The following table presents calculated values of the effective electron mass, band gap and effective hole mass for 11 crystals of three elements. The calculations were performed in FLEUR MaX-R8.1 with revPBE. Structural relaxation had been carried out beforehand with PBEsol, and the resulting structures were used without further change. The mean atomic mass requires no calculation. It is obtained from the formula of each crystal.

| crystal | electron mass (mₑ) | band gap (eV) | mean atomic mass (u) | hole mass (mₑ) |
|---|---|---|---|---|
| Mg4TiN4 (P-43m) | 3.1 | 2.41 | 22.3 | 1.33 |
| Cs2TeCl6 (Fm-3m) | 0.7 | 2.69 | 67.3 | 2.25 |
| YGaO3 (R-3c) | 0.5 | 4.22 | 41.3 | 1.31 |
| CsAgF2 (P4/mmm) | 0.5 | 1.64 | 69.7 | 1.80 |
| CsTlF2 (P4/mmm) | 0.4 | 3.18 | 93.8 | 0.74 |
| AlBN2 (R-3m) | 0.4 | 2.70 | 16.5 | 0.68 |
| K4BrCl3 (Im-3m) | 0.4 | 5.13 | 42.8 | 1.19 |
| Mg4HfN4 (P-43m) | 0.4 | 2.46 | 36.9 | 1.24 |
| CaZn2P2 (P-3m1) | 0.3 | 0.87 | 46.6 | 0.23 |
| Al2AsP (R3m) | 0.3 | 1.43 | 40.0 | 0.30 |
| Cu4SO (P-43m) | 0.2 | 1.17 | 50.4 | 0.36 |

The effective hole mass and the effective electron mass tend to increase together: crystals with a larger effective hole mass mostly show a larger effective electron mass. The tendency does not hold for Cu4SO and CaZn2P2. The effective hole mass is 0.36 mₑ for Cu4SO and 0.23 mₑ for CaZn2P2, but the effective electron mass of Cu4SO, 0.2 mₑ, is smaller than the 0.3 mₑ of CaZn2P2. Of the crystals in the table, Cs2TeCl6 has the largest effective hole mass (2.25 mₑ) and CaZn2P2 the smallest (0.23 mₑ). Averaged over the 3 crystals that contain caesium, the effective hole mass is 1.60 mₑ. For the others, the mean is 0.83 mₑ. Mg4TiN4 and YGaO3 have nearly the same effective hole mass (1.33 mₑ and 1.31 mₑ), yet their effective electron mass differs clearly (3.1 mₑ against 0.5 mₑ). Measured band gaps are usually larger than those calculated with revPBE.